**Table of density, formation energy, estimated Vickers hardness and band gap for crystals that contain arsenic**

This entry collects density, formation energy, estimated Vickers hardness and band gap for 11 crystals that contain arsenic. None of the values is measured: I calculated all of them in SIESTA with LDA.

| crystal | density (g/cm³) | formation energy (eV/atom) | estimated Vickers hardness (GPa) | band gap (eV) |
|---|---|---|---|---|
| Al2AsP (P-4m2) | 3.1 | −0.55 | 6.6 | 1.1 |
| Al4AsP3 (P-43m) | 2.8 | −0.58 | 6.9 | 1.1 |
| In3As2P (I-4m2) | 5.4 | −0.22 | 4.5 | 0.0 |
| AlAs (zinc blende) | 3.7 | −0.50 | 6.2 | 1.4 |
| GaInAs2 (R3m) | 5.5 | −0.25 | 5.1 | 0.0 |
| Al2SbAs (P-4m2) | 4.1 | −0.30 | 5.3 | 0.7 |
| B2AsN (P-4m2) | 4.9 | −0.24 | 27.8 | 0.0 |
| Al2GaSb2As (P3m1) | 4.6 | −0.22 | 5.2 | 0.5 |
| Al4As3P (P-43m) | 3.4 | −0.53 | 6.5 | 1.2 |
| GaInAs2 (P3m1) | 5.5 | −0.24 | 5.0 | 0.0 |
| Ga2SbAs (P-4m2) | 5.5 | −0.20 | 5.5 | 0.0 |

Where one crystal has a higher density than another, its estimated Vickers hardness is usually lower. Compare B2AsN and AlAs. Although the density of B2AsN (4.9 g/cm³) is higher than that of AlAs (3.7 g/cm³), the estimated Vickers hardness of B2AsN (27.8 GPa) is higher than that of AlAs (6.2 GPa). Of the crystals listed, B2AsN has the highest estimated Vickers hardness, 27.8 GPa, and In3As2P the lowest, 4.5 GPa.

With LDA, volumes tend to come out slightly smaller than measured ones, which makes the densities slightly too high.